The following table holds mean nearest-neighbour distance and density of 10 crystals that contain cadmium, as computed with PET-OMat-S in UPET. Mean atomic mass needs no calculation. The formula fixes it.

\begin{tabular}{lrrrr}
\hline
crystal & structure & mean atomic mass (u) & mean nearest-neighbour distance (Å) & density (g/cm³) \\
\hline
Zr3Cd & Cu3Au type & 96.5 & 3.1510 & 7.245 \\
YCd3 & Fm-3m & 106.5 & 3.1154 & 7.600 \\
ZnCd2Ge & F-43m & 90.7 & 2.9904 & 7.317 \\
CdPb2As2 & Cmc2\_1 & 135.3 & 2.8642 & 7.869 \\
Mg3CdTe4 & P-43m & 87.0 & 2.8266 & 4.127 \\
Cd3As2 & P4\_2/nmc & 97.4 & 2.6849 & 5.934 \\
Cd3CoSe4 & Amm2 & 89.0 & 2.5444 & 5.356 \\
CdH2 & fluorite & 38.1 & 2.2044 & 5.761 \\
CdSn2O5 & Cmcm & 53.7 & 2.0808 & 6.063 \\
MgCdCu2O4 & Pm & 41.0 & 1.9917 & 5.309 \\
\hline
\end{tabular}

We see a general tendency for a higher mean atomic mass to go with a higher density. Compare Mg3CdTe4 with CdH2: the mean atomic mass of Mg3CdTe4 is higher (87.0 u against 38.1 u), and still its density is lower, at 4.127 g/cm³ against 5.761 g/cm³.

The larger volume per atom explains why Mg3CdTe4 is less dense than CdH2 despite its heavier atoms. The volume per atom is 35.0 Å³ for Mg3CdTe4 and 11.0 Å³ for CdH2, and density equals mean atomic mass over volume per atom. Likewise, the comparison of Cd3As2 with ZnCd2Ge runs against the tendency. Cd3As2 has the higher mean atomic mass, 97.4 u compared with 90.7 u, but its density of 5.934 g/cm³ is lower than the 7.317 g/cm³ we compute for ZnCd2Ge. Cd3As2 has heavier atoms than ZnCd2Ge and still comes out less dense. Its atoms take up 27.3 Å³ each, against 20.6 Å³ in ZnCd2Ge. Since density is mean atomic mass over volume per atom, the extra room decides the comparison. The mean atomic mass hardly separates ZnCd2Ge (90.7 u) from Cd3CoSe4 (89.0 u). The density does, with 7.317 g/cm³ against 5.356 g/cm³.